**Calculated effective hole mass and volume per atom of crystals of space group Pm**

For this report I calculated the effective hole mass and volume per atom of 13 crystals of space group Pm, using PBE in VASP, and the results are gathered in the table below. The mean atomic mass was not calculated but simply worked out from each formula.

| crystal | mean atomic mass (u) | hole mass (mₑ) | volume per atom (Å³) |
|---|---|---|---|
| Al5GaSb4AsP | 66.5 | 0.2 | 27.3 |
| AlGa3In2P6 | 54.3 | 0.2 | 22.6 |
| Ga3InP4 | 56.0 | 0.2 | 22.2 |
| Zn8Te3Se3S2 | 75.4 | 0.3 | 24.9 |
| Mg3Zn5Se7S | 61.5 | 0.3 | 24.3 |
| Li2SbH2Cl | 28.9 | 0.5 | 19.1 |
| Mg2Zn2TeSeS2 | 56.3 | 0.5 | 24.8 |
| Pb8Te3Se3S2 | 146.3 | 0.5 | 38.5 |
| Al3Ga3In2N8 | 39.5 | 0.6 | 12.3 |
| Si7SnC8 | 25.7 | 0.7 | 11.2 |
| Mg2GeSnO4 | 38.0 | 1.2 | 15.6 |
| SrPbS2O6 | 45.5 | 1.6 | 15.1 |
| Ta2NbPO10 | 46.1 | 1.9 | 13.3 |

In most cases a larger volume per atom goes with a higher mean atomic mass. One exception concerns Li2SbH2Cl and Ta2NbPO10. The volume per atom is larger for Li2SbH2Cl (19.1 Å³) than for Ta2NbPO10 (13.3 Å³), while the mean atomic mass of Li2SbH2Cl, at 28.9 u, is lower than that of Ta2NbPO10, at 46.1 u. The volume per atom ranges from 11.2 Å³ for Si7SnC8 up to 38.5 Å³ for Pb8Te3Se3S2. If the table is split into the 3 crystals that contain tellurium and the remainder, the mean volume per atom is 29.4 Å³ for the first group and 18.3 Å³ for the second.